Below you'll find maximum zone-centre phonon frequency without LO shift and density for 12 crystals of space group Imm2 that contain phosphorus. These are calculated values (LDA, run in CP2K). Keep in mind that calculations like these don't tell you whether all of these crystals can actually be made. Some of them exist only on paper.

| crystal | max. phonon at Γ, no LO shift (cm⁻¹) | density (g/cm³) |
|---|---|---|
| In3BiAsP | 288.0 | 6.208 |
| Ga3BiAsP | 332.0 | 6.084 |
| In3Sb2P | 310.6 | 5.613 |
| In3As2P | 315.1 | 5.445 |
| GaIn2SbP2 | 355.4 | 5.208 |
| GaIn2P3 | 371.4 | 4.708 |
| AlIn4AsP4 | 406.6 | 4.676 |
| Al3BiAsP | 401.0 | 4.567 |
| AlGa2SbP2 | 413.6 | 4.341 |
| GaB2P3 | 754.5 | 3.716 |
| Al3As2P | 425.3 | 3.367 |
| Al4GaP5 | 455.9 | 2.768 |

At the top end for density is In3BiAsP with 6.208 g/cm³. At the bottom is Al4GaP5 with 2.768 g/cm³. Broadly, the crystals with a higher maximum zone-centre phonon frequency without LO shift are the ones with a lower density, though there are exceptions. It doesn't hold for Ga3BiAsP and In3Sb2P. With 332.0 cm⁻¹ against 310.6 cm⁻¹, Ga3BiAsP has the higher maximum zone-centre phonon frequency without LO shift of the two, yet its density (6.084 g/cm³) is higher than that of In3Sb2P (5.613 g/cm³). Look at Al3BiAsP 4.567 g/cm³, Ga3BiAsP 6.084 g/cm³, In3BiAsP 6.208 g/cm³: one element changes down a group, and the density increases every time. The mean density is 3.944 g/cm³ among the 5 crystals that contain aluminium and 5.283 g/cm³ among the remaining ones.